Calculated values of the substitution energy and distance to the site's neighbours are reported here for 9 chlorine-doped crystals. All calculations were carried out in MACE at the MACE-MPA-0 level.

| crystal | crystal structure | defect | substitution energy (eV) | mean distance to neighbours (Å) |
|---|---|---|---|---|
| CuBiSeO | P4/nmm | Cl-doped, cell of 32 atoms | −0.7 | 3.2253 |
| La4Se3S | Pm-3m | Cl-doped, cell of 32 atoms | 0.8 | 3.1963 |
| NaInS2 | R-3m | Cl-doped, cell of 28 atoms | −0.7 | 2.9214 |
| Mg4TeSe3 | P-43m | Cl-doped, cell of 32 atoms | 0.1 | 2.8386 |
| ZrCd2O4 | spinel | Cl-doped, cell of 28 atoms | 1.4 | 2.8062 |
| GaAs | wurtzite | Cl-doped, cell of 48 atoms | 0.1 | 2.7252 |
| GeSe2 | I-42d | Cl-doped, cell of 24 atoms | −0.5 | 2.4335 |
| NbN | NiAs type | Cl-doped, cell of 36 atoms | 3.0 | 2.4328 |
| Al2O3 | R-3c | Cl-doped, cell of 40 atoms | 6.3 | 2.2137 |

A tendency is seen for the distance to the site's neighbours to fall as the substitution energy rises: a higher substitution energy mostly goes with a smaller distance to the site's neighbours. This tendency is not followed by Cl-doped La4Se3S and Cl-doped GeSe2. Although Cl-doped La4Se3S has the higher substitution energy (0.8 eV, compared with −0.5 eV for Cl-doped GeSe2), its distance to the site's neighbours of 3.1963 Å is larger than the 2.4335 Å of Cl-doped GeSe2. The distance to the site's neighbours ranges from 2.2137 Å for Cl-doped Al2O3 to 3.2253 Å for Cl-doped CuBiSeO. For the 4 entries that contain selenium, the mean distance to the site's neighbours comes to 2.9234 Å. The other entries give a mean of 2.6199 Å.

All defects are neutral. Their energies are given for atoms exchanged with the pure elements.